Calculated band gap and effective electron mass for crystals of space group R-3c

For 9 crystals of space group R-3c, band gap and effective electron mass were calculated with r2SCAN in VASP, and the table gives the results. Before these calculations, all structures had been relaxed with PBEsol.

| crystal | band gap (eV) | electron mass (mₑ) |
|---|---|---|
| Ga2S3 | 1.158 | 0.11 |
| Zn3AuSbO6 | 0.374 | 0.30 |
| AlGaO3 | 3.756 | 0.34 |
| PtPb4O6 | 0.603 | 0.40 |
| NbCuO3 | 0.420 | 0.53 |
| ZrPb4O6 | 1.786 | 0.57 |
| YScO3 | 4.439 | 0.72 |
| AlBO3 | 6.818 | 0.95 |
| CaCO3 | 5.720 | 1.90 |

As a rule, though not in every case, the crystals with a larger band gap also have a larger effective electron mass. An exception is Ga2S3. Its band gap, 1.158 eV, is larger than that of NbCuO3, 0.420 eV, but its effective electron mass, 0.11 mₑ, is smaller than the 0.53 mₑ of NbCuO3.